### Density of states near the Fermi level and lattice parameter a for a set of crystals of space group P3m1 that contain antimony

The density of states near the Fermi level and lattice parameter a of 7 crystals of space group P3m1 that contain antimony were computed with PBEsol in the unnamed code. The table collects the results.

```
crystal     DOS within 0.2 eV of the Fermi level (states/eV per atom)  a (Å)
Al3SbN2                                                           0.2   3.10
CuPd2Sb                                                           0.5   3.07
Ga3Sb2P                                                           0.0   4.17
Ag2AuSb                                                           0.3   3.07
GaSbP2                                                            0.4   3.81
Li3Ag3SbAs                                                        0.1   4.57
AlBSb2                                                            0.1   4.00
```

The density of states near the Fermi level is highest for CuPd2Sb and lowest for Ga3Sb2P. The lattice parameter a tends to be smaller in crystals whose density of states near the Fermi level is higher. The tendency does not hold for GaSbP2 and Al3SbN2. Although the density of states near the Fermi level of GaSbP2 is higher (0.4 states/eV per atom against 0.2 states/eV per atom), its lattice parameter a is larger (3.81 Å against 3.10 Å).